For 9 antimony vacancies we computed the maximum shift of a host atom, outward shift of the neighbours and density of states near the Fermi level with PBE in the unnamed code, and the results are collected in the table.

| crystal | crystal structure | defect | max. shift of a host atom (Å) | mean outward shift of neighbours (Å) | DOS within 0.4 eV of the Fermi level (states/eV per atom) |
|---|---|---|---|---|---|
| AlIn5Sb4N2 | Pm | Sb vacancy (site 1 of 4), cell of 23 atoms | 0.74 | -0.264 | 0.277 |
| AlBSb2 | R3m | Sb vacancy (next to 1 Al and 3 B), cell of 27 atoms | 0.65 | 0.240 | 0.217 |
| Ga2SbAs | R3m | Sb vacancy, cell of 27 atoms | 0.63 | -0.322 | 0.143 |
| FeSb3 | Im-3 | Sb vacancy, cell of 31 atoms | 0.34 | 0.099 | 0.743 |
| BaSrPt2Sb6 | Amm2 | Sb vacancy (site 2 of 3), cell of 29 atoms | 0.33 | -0.021 | 0.459 |
| PtSb2 | Pa-3 | Sb vacancy, cell of 23 atoms | 0.31 | -0.033 | 0.308 |
| Sb | R-3m | Sb vacancy, cell of 31 atoms | 0.15 | -0.114 | 0.330 |
| La5Sb3 | P6_3/mcm | Sb vacancy, cell of 31 atoms | 0.11 | 0.026 | 1.152 |
| Hf6NiSb2 | P-62m | Sb vacancy, cell of 26 atoms | 0.09 | -0.046 | 0.828 |

The largest maximum shift of a host atom belongs to the Sb vacancy in AlIn5Sb4N2 (0.74 Å), the smallest maximum shift of a host atom to the Sb vacancy in Hf6NiSb2 (0.09 Å). Crystals with a higher density of states near the Fermi level tend to have a smaller maximum shift of a host atom, though this is not a strict rule. The tendency does not hold for the Sb vacancy in AlIn5Sb4N2 and the Sb vacancy in Ga2SbAs. The density of states near the Fermi level of the Sb vacancy in AlIn5Sb4N2 is higher, 0.277 states/eV per atom compared with 0.143 states/eV per atom, but its maximum shift of a host atom, 0.74 Å, is larger than that of the Sb vacancy in Ga2SbAs, 0.63 Å.